### On the ionisation energy, electron affinity and mean nearest-neighbour distance of films that contain lithium

In the table that follows, 7 films that contain lithium are listed together with their ionisation energy, electron affinity and mean nearest-neighbour distance, as calculated with PBEsol in the unnamed code.

| crystal | crystal structure | film | ionisation energy (eV) | electron affinity (eV) | mean nearest-neighbour distance (Å) |
|---|---|---|---|---|---|
| Li2O(311) | antifluorite | 13.8 Å | 4.216 | 1.447 | 1.89 |
| LiF(110) | rock salt | 21.3 Å | 7.186 | 0.953 | 1.97 |
| LiAlO2(001) | P4_12_12 | 11.0 Å | 6.352 | 2.486 | 1.77 |
| LiCuS(101) | P4_2/mmc | 6.4 Å | 3.542 | 2.658 | 2.31 |
| LiAgCl2(10-10) | R-3m | 6.4 Å | 5.922 | 4.635 | 2.37 |
| Li2MgZrO4(100) | I-4m2 | 10.5 Å | 5.282 | 2.208 | 2.06 |
| Li7La3Ag2Bi6(10-10) | – | 12 Å, Ag at the surface | 4.506 | 4.465 | 2.85 |

The values of the mean nearest-neighbour distance extend from 1.77 Å, obtained for LiAlO2(001), up to 2.85 Å, obtained for Li7La3Ag2Bi6(10-10). The mean nearest-neighbour distance and the electron affinity are broadly related in the same sense, a larger mean nearest-neighbour distance usually going with a larger electron affinity. Comparison of LiF(110) with LiAlO2(001) shows a departure from this pattern. The mean nearest-neighbour distance of LiF(110) is larger (1.97 Å compared with 1.77 Å), whereas its electron affinity is smaller (0.953 eV compared with 2.486 eV).